This table gives calculated values of the change in volume per atom, maximum gap near the Fermi level and maximum atomic spin moment for 6 point defects in crystals that contain nitrogen. The calculations used r2SCAN+rVV10 and were carried out in the unnamed code.

| crystal | crystal structure | defect | change in volume (%) | max. gap near the Fermi level (eV) | max. spin moment of an atom (μB) |
|---|---|---|---|---|---|
| ZnCN2 | I-42d | Ge-doped, cell of 32 atoms | 6.0 | 1.6 | 0.112 |
| Li2MnN2 | P-3m1 | C-doped, cell of 45 atoms | 0.7 | 0.6 | 2.666 |
| AlN | zinc blende | Mn-doped, cell of 54 atoms | 0.5 | 1.8 | 3.372 |
| YGa2N3 | P3m1 | Zn-doped, cell of 24 atoms | 0.5 | 1.4 | 0.194 |
| BN | P-6m2 | 3.12% C | 0.4 | 3.2 | 0.229 |
| H4NF | P6_3mc | 12.5% O | 0.3 | 3.0 | 0.697 |

As a rule, though with some deviations, the crystals whose maximum gap near the Fermi level is larger are those whose change in volume per atom is smaller. One deviation concerns Ge-doped ZnCN2 and C-doped Li2MnN2. The maximum gap near the Fermi level is larger for Ge-doped ZnCN2, at 1.6 eV against 0.6 eV, but the change in volume per atom of Ge-doped ZnCN2, 6.0 %, is larger than that of C-doped Li2MnN2, 0.7 %. Of all the entries, Ge-doped ZnCN2 shows the largest change in volume per atom (6.0 %), while H4NF with 12.5% O shows the smallest change in volume per atom (0.3 %).